The Young's modulus and volume per atom given here for 8 crystals of space group P2/m are results of PET-MAD-S 1.6 calculations carried out with UPET. Unlike the other values, the mean atomic mass is obtained from the formula alone.

| crystal | mean atomic mass (u) | Young's modulus (GPa) | volume per atom (Å³) |
|---|---|---|---|
| Pb4TeSeS2 | 137.4 | 60.71 | 29.50 |
| CuAu3Bi4 | 186.3 | 52.34 | 24.68 |
| Zr4Si3Ge | 65.2 | 93.43 | 18.79 |
| La4H3N3 | 60.1 | 84.12 | 17.16 |
| La4H2N3F | 61.9 | 74.45 | 17.11 |
| NbMo5 | 95.4 | 230.10 | 16.10 |
| VW2MoSi8 | 61.6 | 391.67 | 13.09 |
| Ta2NbWO8 | 63.9 | 270.52 | 11.57 |

- Crystals with a larger volume per atom tend to have a lower Young's modulus.
- Zr4Si3Ge does not follow this tendency. Compared with La4H2N3F, it has the larger volume per atom (18.79 Å³ against 17.11 Å³), but the higher Young's modulus (93.43 GPa against 74.45 GPa).
- VW2MoSi8 has the highest Young's modulus of the table, 391.67 GPa, and CuAu3Bi4 the lowest, 52.34 GPa.